**Calculated values of volumes per atom: crystals that contain lanthanum**

The table lists the volumes per atom of 8 crystals that contain lanthanum, calculated with PBE+U in VASP. Mean atomic masses are taken from the chemical formula rather than from the calculations.

```
crystal       structure  mean atomic mass (u)  volume per atom (Å³)
LaMnWO6              Cc                    53                  13.9
LaV4Ag3O12         C2/m                    43                  11.3
LaGdHg4Rh2         Cmcm                   163                  23.2
CaLaNiO4           Cmcm                    43                  12.7
Li2La2Mn3O10     I4/mmm                    36                  11.2
La4Mn2NiO10      I4/mmm                    52                  13.0
LaEuZn5Sn          Cmcm                    92                  22.4
La2VCoO6         P2_1/c                    48                  12.5
```

There is a broad tendency for the mean atomic mass and the volume per atom to rise together, with some exceptions. La2VCoO6 and CaLaNiO4 run against this trend. The mean atomic mass of La2VCoO6 is higher (48 u versus 43 u), while its volume per atom is smaller (12.5 Å³ versus 12.7 Å³). Of the crystals listed, LaGdHg4Rh2 has the largest volume per atom (23.2 Å³) and Li2La2Mn3O10 the smallest (11.2 Å³).

Some of the crystals here exist only on paper, and calculations of this sort cannot show which of them can be made.